## Poisson's ratio and effective electron mass of crystals with the Heusler structure

The table lists Poisson's ratio and effective electron mass for 6 crystals with the Heusler structure, all calculated at the PBEsol level with VASP 6.6.1.

\begin{tabular}{lrr}
\hline
crystal & Poisson's ratio & electron mass (mₑ) \\
\hline
Cs2HgS & 0.2970 & 0.293 \\
Cs2HgSe & 0.2839 & 0.281 \\
CsK2P & 0.2827 & 0.166 \\
CsNa2Sb & 0.2827 & 0.269 \\
Sr2AuP & 0.2504 & 0.132 \\
KNa2As & 0.2387 & 0.066 \\
\hline
\end{tabular}

At 0.2970, the Poisson's ratio of Cs2HgS is the highest in the set, while KNa2As sits at the bottom with 0.2387. Broadly, where the effective electron mass is larger, the Poisson's ratio is higher too.